### Computed mean nearest-neighbour distance and surface energy of films with (100) faces that contain oxygen

Below you find the mean nearest-neighbour distance and surface energy for 9 films with (100) faces that contain oxygen. The numbers are calculated values. We used MACE-MPA-0 in MACE 0.3.16.

```
crystal	crystal structure	film	mean nearest-neighbour distance (Å)	surface energy (J/m²)
CO2(100)	P4_12_12	6.1 Å	1.296	-0.637
TiSiO4(100)	Cmmm	6.3 Å	1.762	0.384
ScAlO3(100)	C2/m	12.3 Å	1.844	0.514
BaSeO4(100)	Pnma	9.2 Å	1.841	0.559
Ca2CuCl2O2(100)	I4/mmm	3.8 Å	2.286	0.562
Mg5ZnO6(100)	C2/m	19.0 Å	2.120	0.701
Sr2TiSnO6(100)	I4/m	5.6 Å	2.023	0.879
Sr2MgWO6(100)	I4/m	5.6 Å	1.986	1.124
ZrHfO4(100)	Cmmm	3.4 Å	2.064	1.603
```

Of all crystals here, ZrHfO4(100) has the highest surface energy: 1.603 J/m². CO2(100) has the lowest surface energy: -0.637 J/m². Compare the mean nearest-neighbour distance with the surface energy. On the whole, a larger mean nearest-neighbour distance comes with a higher surface energy. Compare Ca2CuCl2O2(100) with Sr2MgWO6(100). The mean nearest-neighbour distance is 2.286 Å for Ca2CuCl2O2(100) and 1.986 Å for Sr2MgWO6(100). By the tendency, you would expect the opposite of what we find: the surface energy of Ca2CuCl2O2(100) is lower, 0.562 J/m² against 1.124 J/m².